This table holds formation energy and minimum direct gap of 10 crystals of space group I4/mmm that contain oxygen, each computed with PBE using VASP.

```
crystal        formation energy (eV/atom)  minimum direct gap (eV)
Sr4Bi2O                           -1.4856                     0.96
Li2PbSb2O7                        -1.5189                     0.91
Sr4P2O                            -1.5515                     1.29
Sr4Sb2O                           -1.5804                     1.11
Sr4As2O                           -1.6111                     1.24
TaNbAl2Pb4O12                     -2.1797                     1.21
Ba4PbO5                           -2.1845                     1.24
Li2Ta2PbO7                        -2.4577                     2.83
La2MgO4                           -3.1763                     2.63
Zr3TiO8                           -3.2067                     1.71
```

- Of all entries, Li2Ta2PbO7 has the largest minimum direct gap at 2.83 eV, while Li2PbSb2O7 has the smallest at 0.91 eV.
- The formation energy tends to fall as the minimum direct gap rises, with some exceptions.
- Not every pair follows this. For Sr4P2O the minimum direct gap is 1.29 eV, for TaNbAl2Pb4O12 it is 1.21 eV, yet the formation energy of Sr4P2O, at -1.5515 eV/atom, is higher than the -2.1797 eV/atom of TaNbAl2Pb4O12.
- Of the entries, 4 contain strontium. Their minimum direct gap averages 1.15 eV, that of the others 1.75 eV.